Worked example: Fermi velocity and density of states near the Fermi level of crystals with the hcp structure

Here we look at 17 crystals with the hcp structure. For each one, the Fermi velocity and density of states near the Fermi level were calculated with r2SCAN, using GPAW. The crystal structures used here had already been relaxed with PBEsol, which is a different method.

| crystal | mean Fermi velocity (×10⁵ m/s) | DOS within 0.2 eV of the Fermi level (states/eV per atom) |
|---|---|---|
| Ag | 13.8 | 0.271 |
| Pb | 10.9 | 0.551 |
| Lu | 3.2 | 1.555 |
| Cu | 10.1 | 0.308 |
| In | 15.1 | 0.449 |
| Tl | 11.7 | 0.408 |
| Os | 8.3 | 0.548 |
| La | 3.7 | 1.684 |
| Cd | 14.4 | 0.203 |
| Au | 14.0 | 0.277 |
| Ni | 2.4 | 1.706 |
| Rh | 4.3 | 1.568 |
| Ti | 3.2 | 0.867 |
| Fe | 3.9 | 1.135 |
| Pd | 2.4 | 2.158 |
| Y | 2.8 | 1.811 |
| Al | 15.4 | 0.385 |

In most cases, a crystal whose density of states near the Fermi level is higher has a lower Fermi velocity. Compare In with Ag. Although In has the higher density of states near the Fermi level of the two (0.449 states/eV per atom and 0.271 states/eV per atom), its Fermi velocity of 15.1 ×10⁵ m/s is higher than the 13.8 ×10⁵ m/s of Ag.